# Crystals that contain chromium: minimum optical phonon frequency, maximum zone-centre phonon frequency without LO shift and density

This table covers 11 crystals that contain chromium. Listed are minimum optical phonon frequency, maximum zone-centre phonon frequency without LO shift and density, calculated at the PET-OMat-S level with UPET.

| crystal | min. optical phonon at Γ (cm⁻¹) | max. phonon at Γ, no LO shift (cm⁻¹) | density (g/cm³) |
|---|---|---|---|
| CrIr3 (Cu3Au type) | 113 | 177 | 18.759 |
| CrW7 (C2/m) | 111 | 248 | 17.728 |
| Nb5Cr4W (P4/mmm) | 35 | 270 | 9.224 |
| CrAlFe2 (Heusler) | 212 | 378 | 6.986 |
| Ba2CrCuF8 (Fmmm) | 56 | 461 | 4.312 |
| TiNbCrN3 (Imm2) | −132 | 575 | 6.577 |
| Nb4Cr2C3 (P-3m1) | 52 | 638 | 7.313 |
| CrFeO3 (R32) | 182 | 638 | 4.956 |
| Cr2Mo4CN (P-3m1) | −85 | 646 | 8.345 |
| CrMoO6 (P4/mmm) | −269 | 675 | 3.771 |
| CrSe2O6 (P2_1/c) | 67 | 964 | 3.697 |

The highest density in the table belongs to CrIr3 at 18.759 g/cm³, the lowest to CrSe2O6 at 3.697 g/cm³. The table shows a tendency for maximum zone-centre phonon frequency without LO shift to be lower where density is higher. Compare Cr2Mo4CN and Ba2CrCuF8: Cr2Mo4CN has the higher density (8.345 g/cm³, 4.312 g/cm³), yet its maximum zone-centre phonon frequency without LO shift of 646 cm⁻¹ is higher than that of Ba2CrCuF8, 461 cm⁻¹. Mean density is 4.141 g/cm³ for the 3 crystals that contain oxygen and 9.905 g/cm³ for the rest.

Imaginary phonon frequencies appear in the table with a negative sign. One such frequency is enough to show that this form of the structure is not stable. These calculations do not show whether all of these crystals can be made. Some exist only on paper.